Each row gives the calculated maximum gap near the Fermi level, change in volume per atom and distance to the site's neighbours for one of 11 point defects in crystals that contain tin. The calculations used r2SCAN+rVV10, run in VASP 6.6.1.

```json
[
  {"crystal": "SnCl2", "crystal structure": "Pnma", "defect": "25% Bi", "max. gap near the Fermi level (eV)": 2.03, "change in volume (%)": 4.0, "mean distance to neighbours (Å)": 3.049},
  {"crystal": "SnSb2Te4", "crystal structure": "R-3m", "defect": "25% Ga", "max. gap near the Fermi level (eV)": 0.27, "change in volume (%)": -2.5, "mean distance to neighbours (Å)": 3.044},
  {"crystal": "Ge4SnTe4S", "crystal structure": "R3m", "defect": "I-doped, cell of 30 atoms", "max. gap near the Fermi level (eV)": 0.52, "change in volume (%)": 0.7, "mean distance to neighbours (Å)": 3.032},
  {"crystal": "Sn3SeS5", "crystal structure": "P3m1", "defect": "Te-doped, cell of 36 atoms", "max. gap near the Fermi level (eV)": 1.05, "change in volume (%)": 2.2, "mean distance to neighbours (Å)": 2.854},
  {"crystal": "Ge2Sn2Se3S", "crystal structure": "Pm", "defect": "16.7% As", "max. gap near the Fermi level (eV)": 0.29, "change in volume (%)": -2.0, "mean distance to neighbours (Å)": 2.801},
  {"crystal": "SnS2", "crystal structure": "P6_3mc", "defect": "6.25% Cl", "max. gap near the Fermi level (eV)": 1.46, "change in volume (%)": 0.8, "mean distance to neighbours (Å)": 2.737},
  {"crystal": "SnPS3", "crystal structure": "R-3", "defect": "Ga-doped, cell of 30 atoms", "max. gap near the Fermi level (eV)": 0.64, "change in volume (%)": -1.5, "mean distance to neighbours (Å)": 2.729},
  {"crystal": "Ge3SnTeSe3", "crystal structure": "Pm", "defect": "8.33% Sb", "max. gap near the Fermi level (eV)": 0.53, "change in volume (%)": 0.0, "mean distance to neighbours (Å)": 2.727},
  {"crystal": "PtSn2Se5S", "crystal structure": "Cm", "defect": "20% As", "max. gap near the Fermi level (eV)": 0.21, "change in volume (%)": -6.6, "mean distance to neighbours (Å)": 2.637},
  {"crystal": "GeSnSe2", "crystal structure": "Pmn2_1", "defect": "25% Al", "max. gap near the Fermi level (eV)": 0.43, "change in volume (%)": -1.8, "mean distance to neighbours (Å)": 2.454},
  {"crystal": "Si3Ge4Sn", "crystal structure": "P-43m", "defect": "Al-doped, cell of 32 atoms", "max. gap near the Fermi level (eV)": 0.54, "change in volume (%)": -1.2, "mean distance to neighbours (Å)": 2.436}
]
```

The largest maximum gap near the Fermi level in the table belongs to SnCl2 with 25% Bi (2.03 eV), the smallest to PtSn2Se5S with 20% As (0.21 eV). Crystals with a larger change in volume per atom tend to have a larger maximum gap near the Fermi level as well. I-doped Ge4SnTe4S and Ga-doped SnPS3 depart from this. I-doped Ge4SnTe4S has the larger change in volume per atom (0.7 % against −1.5 %), yet its maximum gap near the Fermi level is smaller (0.52 eV against 0.64 eV).